### Calculated densities of states near the Fermi level for crystals of space group P3m1

Let's look at 9 crystals of space group P3m1. We use Quantum ESPRESSO 7.5 with PBEsol to calculate their densities of states near the Fermi level, and the table sums them up. Unlike the other columns, the mean atomic mass follows from the formula rather than from the calculations.

```json
[
  {"crystal": "GaBSb2", "DOS within 0.2 eV of the Fermi level (states/eV per atom)": 0.103, "mean atomic mass (u)": 81},
  {"crystal": "InAuTe2", "DOS within 0.2 eV of the Fermi level (states/eV per atom)": 0.246, "mean atomic mass (u)": 142},
  {"crystal": "AlBiAsP", "DOS within 0.2 eV of the Fermi level (states/eV per atom)": 0.148, "mean atomic mass (u)": 85},
  {"crystal": "Ga3Sb2P", "DOS within 0.2 eV of the Fermi level (states/eV per atom)": 0.047, "mean atomic mass (u)": 81},
  {"crystal": "GaBAsP", "DOS within 0.2 eV of the Fermi level (states/eV per atom)": 0.119, "mean atomic mass (u)": 47},
  {"crystal": "MgSiAs2", "DOS within 0.2 eV of the Fermi level (states/eV per atom)": 0.258, "mean atomic mass (u)": 51},
  {"crystal": "GaInSbAs", "DOS within 0.2 eV of the Fermi level (states/eV per atom)": 0.117, "mean atomic mass (u)": 95},
  {"crystal": "AlIn2Sb2P", "DOS within 0.2 eV of the Fermi level (states/eV per atom)": 0.062, "mean atomic mass (u)": 89},
  {"crystal": "Ti3Nb2Cu5", "DOS within 0.2 eV of the Fermi level (states/eV per atom)": 0.962, "mean atomic mass (u)": 65}
]
```

Knowing the density of states near the Fermi level of a crystal here tells us little about its mean atomic mass. The density of states near the Fermi level runs from 0.047 states/eV per atom for Ga3Sb2P up to 0.962 states/eV per atom for Ti3Nb2Cu5. Among these crystals, 4 contain antimony. Their density of states near the Fermi level averages 0.082 states/eV per atom, compared with 0.347 states/eV per atom for the others.